The table below lists the change in volume per atom and distance to the site's neighbours of 7 point defects in crystals that contain phosphorus. I calculated all values with PBEsol in VASP.

| crystal | crystal structure | defect | change in volume (%) | mean distance to neighbours (Å) |
|---|---|---|---|---|
| In2SbP | R3m | Se-doped, cell of 28 atoms | -0.7 | 2.735 |
| Al3In3AsP5 | P3m1 | Sn-doped, cell of 48 atoms | 0.3 | 2.581 |
| AlIn4P5 | R3m | 20% Ge | 3.1 | 2.580 |
| GaP | wurtzite | 12.5% Cd | 2.4 | 2.477 |
| LaFe4P12 | Im-3 | 12.5% Ru | 1.5 | 2.323 |
| GaInP2 | Cm | Fe-doped, cell of 32 atoms | -0.7 | 2.287 |
| AlGa3P4 | P3m1 | 8.33% Si | -0.4 | 2.287 |

In this table I find no clear relation between the change in volume per atom and the distance to the site's neighbours.